For 14 films with (10-10) faces, the table gives the mean nearest-neighbour distance, surface energy and minimum direct gap as calculated with PBEsol. The calculations were run in VASP 6.6.1.

```json
[
  {"crystal": "HfSiO4(10-10)", "crystal structure": "P6_3mc", "film": "5.1 Å", "mean nearest-neighbour distance (Å)": 1.6931, "surface energy (J/m²)": 0.44, "minimum direct gap (eV)": 4.643},
  {"crystal": "Al5GaN6(10-10)", "crystal structure": "P31m", "film": "14.1 Å", "mean nearest-neighbour distance (Å)": 1.8647, "surface energy (J/m²)": 2.41, "minimum direct gap (eV)": 2.950},
  {"crystal": "ZnO(10-10)", "crystal structure": "wurtzite", "film": "5.6 Å", "mean nearest-neighbour distance (Å)": 1.8769, "surface energy (J/m²)": 0.92, "minimum direct gap (eV)": 1.276},
  {"crystal": "TiSiC2(10-10)", "crystal structure": "P6_3mc", "film": "11.2 Å", "mean nearest-neighbour distance (Å)": 1.8980, "surface energy (J/m²)": 2.05, "minimum direct gap (eV)": 0.566},
  {"crystal": "AlP(10-10)", "crystal structure": "wurtzite", "film": "13.4 Å", "mean nearest-neighbour distance (Å)": 2.3337, "surface energy (J/m²)": 0.87, "minimum direct gap (eV)": 1.822},
  {"crystal": "MgZnSe2(10-10)", "crystal structure": "P6_3mc", "film": "7.1 Å", "mean nearest-neighbour distance (Å)": 2.4117, "surface energy (J/m²)": 0.49, "minimum direct gap (eV)": 1.576},
  {"crystal": "AlAs(10-10)", "crystal structure": "wurtzite", "film": "17.4 Å", "mean nearest-neighbour distance (Å)": 2.4368, "surface energy (J/m²)": 0.71, "minimum direct gap (eV)": 1.591},
  {"crystal": "AgCl(10-10)", "crystal structure": "wurtzite", "film": "3.6 Å", "mean nearest-neighbour distance (Å)": 2.4530, "surface energy (J/m²)": 0.12, "minimum direct gap (eV)": 1.804},
  {"crystal": "InP(10-10)", "crystal structure": "wurtzite", "film": "7.2 Å", "mean nearest-neighbour distance (Å)": 2.4931, "surface energy (J/m²)": 0.58, "minimum direct gap (eV)": 1.186},
  {"crystal": "MgSe(10-10)", "crystal structure": "wurtzite", "film": "11.0 Å", "mean nearest-neighbour distance (Å)": 2.5164, "surface energy (J/m²)": 0.46, "minimum direct gap (eV)": 2.589},
  {"crystal": "AlSb(10-10)", "crystal structure": "wurtzite", "film": "11.3 Å", "mean nearest-neighbour distance (Å)": 2.6414, "surface energy (J/m²)": 0.55, "minimum direct gap (eV)": 1.017},
  {"crystal": "Mg3Zn2CdTe6(10-10)", "crystal structure": "P31m", "film": "13.4 Å", "mean nearest-neighbour distance (Å)": 2.6682, "surface energy (J/m²)": 0.30, "minimum direct gap (eV)": 1.931},
  {"crystal": "HgTe(10-10)", "crystal structure": "P3_121", "film": "6.5 Å", "mean nearest-neighbour distance (Å)": 2.7399, "surface energy (J/m²)": 0.26, "minimum direct gap (eV)": 0.623},
  {"crystal": "CsCdBr3(10-10)", "crystal structure": "P6_3/mmc", "film": "13.2 Å", "mean nearest-neighbour distance (Å)": 2.9438, "surface energy (J/m²)": 0.08, "minimum direct gap (eV)": 3.015}
]
```

Al5GaN6(10-10) has the highest surface energy in the table, 2.41 J/m², and CsCdBr3(10-10) the lowest, 0.08 J/m². There is a general tendency for the mean nearest-neighbour distance to fall as the surface energy rises, though not in every case. This does not hold for AlAs(10-10) and HfSiO4(10-10). Although AlAs(10-10) has a higher surface energy, 0.71 J/m² against 0.44 J/m², its mean nearest-neighbour distance of 2.4368 Å is larger than the 1.6931 Å of HfSiO4(10-10).